The following values are calculated, not measured: elastic constant C44, elastic constant C12, volume per atom and elastic constant C11 for 9 crystals that contain barium, obtained with PBE in CP2K.

| crystal | structure | C44 (GPa) | C12 (GPa) | volume per atom (Å³) | C11 (GPa) |
|---|---|---|---|---|---|
| Ba2NbAlO6 | P4/mmm | 119.57 | 97.25 | 13.39 | 285 |
| BaNbO3 | cubic perovskite | 82.33 | 95.27 | 14.25 | 311 |
| BaRuO3 | cubic perovskite | 86.52 | 88.40 | 13.50 | 261 |
| BaSrSO | R3m | 32.77 | 47.84 | 25.23 | 78 |
| BaPbF4 | R-3m | 24.89 | 43.43 | 19.55 | 90 |
| BaSrF4 | R-3m | 29.64 | 40.15 | 18.99 | 91 |
| BaSi2 | P4_332 | 44.44 | 38.80 | 25.72 | 84 |
| BaCd2P2 | P-3m1 | 28.46 | 27.08 | 26.55 | 97 |
| BaCd2Sb2 | P-3m1 | 10.47 | 21.83 | 34.08 | 66 |

At the upper end of the elastic constant C12 values is Ba2NbAlO6 with 97.25 GPa. At the lower end is BaCd2Sb2 with 21.83 GPa. On the whole, the elastic constant C12 runs against the volume per atom: where the volume per atom is larger, the elastic constant C12 is usually lower. This does not hold for BaSrSO and BaSrF4. Although the volume per atom of BaSrSO is larger (25.23 Å³ compared with 18.99 Å³), its elastic constant C12 is higher (47.84 GPa compared with 40.15 GPa).